Crystals that contain silver, with computed maximum zone-centre phonon frequency without LO shift, elastic constant C13 and shear modulus

The table below lists the maximum zone-centre phonon frequency without LO shift, elastic constant C13 and shear modulus of 7 crystals that contain silver, as calculated with MACE-MPA-0 in MACE 0.3.16.

```
crystal            max. phonon at Γ, no LO shift (cm⁻¹)  C13 (GPa)  shear modulus (GPa)
TaNbAg2O6 (P4/m)                                  828.0      93.96                   79
AgSiBO4 (I-4)                                    1014.7      92.88                   49
CoCu2Ag (P6/mmm)                                  310.4      44.76                   34
CoAg3 (P-6m2)                                     181.6      57.76                   33
CuAgBi2O4 (P-6m2)                                 586.6      68.26                   19
InAg6Sn (P4/mmm)                                  126.5      60.32                   17
AlAgTe2 (R3m)                                     306.2      27.03                    9
```

The highest maximum zone-centre phonon frequency without LO shift in the table is found for AgSiBO4, at 1014.7 cm⁻¹, and the lowest maximum zone-centre phonon frequency without LO shift for InAg6Sn, at 126.5 cm⁻¹. If the crystals are compared pairwise, the one with the higher maximum zone-centre phonon frequency without LO shift mostly also has the higher shear modulus. An exception to this is found in AgSiBO4 and TaNbAg2O6. The maximum zone-centre phonon frequency without LO shift of AgSiBO4 is higher (1014.7 cm⁻¹ against 828.0 cm⁻¹), yet its shear modulus is lower, at 49 GPa compared with 79 GPa. The 3 crystals that contain oxygen have a mean maximum zone-centre phonon frequency without LO shift of 809.8 cm⁻¹, whereas the mean for the others is 231.2 cm⁻¹.